# Volume per atom and density in crystals of three elements

For 14 crystals of three elements, volume per atom and density were calculated with PBE, using the unnamed plane-wave code. The results are collected below. Mean atomic mass follows from the formula alone and is not a result of the calculations.

| crystal | structure | mean atomic mass (u) | volume per atom (Å³) | density (g/cm³) |
|---|---|---|---|---|
| AlClF2 | P6_3/mmc | 25.1 | 25.2 | 1.653 |
| Mn3AlN4 | I-42m | 31.0 | 9.9 | 5.174 |
| Al5TeO4 | P-3m1 | 32.7 | 13.9 | 3.910 |
| Mg2Zn3O | P4/nmm | 43.5 | 14.5 | 4.963 |
| YGaS3 | cubic perovskite | 51.0 | 20.6 | 4.102 |
| SiTeS | P4/mmm | 62.6 | 21.8 | 4.771 |
| SrHf2O5 | Cmmm | 65.6 | 14.1 | 7.742 |
| ZnSn2N2 | P6/mmm | 66.2 | 17.4 | 6.332 |
| PbTeS4 | Amm2 | 77.2 | 26.3 | 4.873 |
| In3SbAs2 | P3m1 | 102.7 | 31.9 | 5.353 |
| LaHfO | P-6m2 | 111.1 | 21.8 | 8.474 |
| TiSn2Te4 | P6mm | 113.7 | 29.9 | 6.317 |
| PtICl | P3m1 | 119.1 | 30.6 | 6.462 |
| Ta2SbN | R-3m | 124.4 | 15.9 | 13.030 |

For most crystals, the higher the mean atomic mass, the higher the density. Compare YGaS3 and Mn3AlN4. With 51.0 u, the mean atomic mass of YGaS3 is higher than the 31.0 u of Mn3AlN4, yet its density, 4.102 g/cm³, is lower than 5.174 g/cm³.

Although the atoms of YGaS3 are heavier than those of Mn3AlN4, YGaS3 is less dense. The reason is its larger volume per atom, 20.6 Å³ compared with 9.9 Å³. Density is mean atomic mass divided by volume per atom, so the extra volume outweighs the extra mass. A further case is In3SbAs2 against SrHf2O5. Although In3SbAs2 has the higher mean atomic mass (102.7 u versus 65.6 u), its density is lower, at 5.353 g/cm³ compared with 7.742 g/cm³ for SrHf2O5. Volume per atom explains why In3SbAs2 is less dense than SrHf2O5 despite its heavier atoms: 31.9 Å³ for In3SbAs2 against 14.1 Å³ for SrHf2O5. Density equals mean atomic mass over volume per atom, so the volume difference decides the comparison. Ta2SbN has the highest density in the table (13.030 g/cm³), and AlClF2 has the lowest density (1.653 g/cm³). Crystals that contain aluminium, 3 in number, average 3.579 g/cm³ in density, compared with 6.584 g/cm³ for the rest.